Crystals with the wurtzite structure, calculated minimum direct gaps

Using VASP with SCAN, we computed the minimum direct gaps of 9 crystals with the wurtzite structure. The table gives the values. All calculations started from structures that had been relaxed with PBE. Unlike the other columns, the mean atomic mass followed directly from the formula.

| crystal | minimum direct gap (eV) | mean atomic mass (u) |
|---|---|---|
| BN | 8.871 | 12 |
| AlN | 4.676 | 20 |
| SiC | 4.427 | 20 |
| GaN | 2.002 | 42 |
| CdS | 1.497 | 72 |
| ZnO | 1.081 | 41 |
| InP | 0.856 | 73 |
| SiGe | 0.686 | 50 |
| SiSn | 0.294 | 73 |

The minimum direct gap was largest for BN (8.871 eV) and smallest for SiSn (0.294 eV). The minimum direct gap and the mean atomic mass mostly moved in opposite directions: where the minimum direct gap was larger, the mean atomic mass was usually lower.

An exception to this was found in GaN compared with ZnO: 2.002 eV against 1.081 eV for the minimum direct gap, which is larger for GaN, but 42 u against 41 u for the mean atomic mass, which is higher for GaN. The 3 crystals that contain nitrogen had a mean minimum direct gap of 5.183 eV, the others one of 1.474 eV.